r2SCAN+D3(BJ) calculations in the unnamed plane-wave code give the maximum zone-centre phonon frequency without LO shift and band gap shown below for 11 crystals of three elements.

```
crystal               max. phonon at Γ, no LO shift (cm⁻¹)  band gap (eV)
Ga4Te3Se (Pm)                                        291.5          0.709
W2Te3Se (P3m1)                                       278.1          0.824
GaAlP2 (R3m)                                         470.0          0.934
LiCuS (half-Heusler)                                 397.4          1.472
AgGaS2 (I-42d)                                       367.9          1.621
SrTiO3 (R3c)                                         847.2          2.452
MgZnO2 (Pmc2_1)                                      566.5          2.697
ScNbO4 (P2/c)                                        827.2          4.008
LiNbO3 (R-3)                                         793.0          4.419
KNbO3 (R-3)                                          792.9          4.438
NaNbO3 (R-3)                                         799.5          4.587
```

Broadly, a crystal with a larger band gap also has a higher maximum zone-centre phonon frequency without LO shift. An exception: KNbO3 has the larger band gap (4.438 eV against 2.452 eV for SrTiO3) but a lower maximum zone-centre phonon frequency without LO shift (792.9 cm⁻¹ against 847.2 cm⁻¹). AgGaS2 is another exception: its band gap is larger than that of GaAlP2 (1.621 eV against 0.934 eV), yet its maximum zone-centre phonon frequency without LO shift is lower (367.9 cm⁻¹ against 470.0 cm⁻¹).